### Debye temperature, density and bulk modulus of crystals with the zinc-blende structure

This table collects calculated Debye temperature, density and bulk modulus for 10 crystals with the zinc-blende structure, obtained with PBEsol in VASP.

```
crystal  elastic Debye temperature (K)  density (g/cm³)  bulk modulus (GPa)
AlP                                535              2.4               86.77
MgO                                593              2.8              122.08
AlN                                917              3.2              201.93
AlAs                               381              3.7               72.27
AlSb                               281              4.2               53.90
MnSe                               187              4.5               39.99
GaAs                               333              5.3               69.64
AgI                                110              5.8               34.43
GaN                                615              6.1              187.87
AuS                                108              8.8               89.64
```

Crystals with a higher bulk modulus tend to have a higher Debye temperature. An exception appears when AuS is compared with AlSb. With a bulk modulus of 89.64 GPa against 53.90 GPa, AuS has the higher bulk modulus, while its Debye temperature (108 K) is lower than that of AlSb (281 K).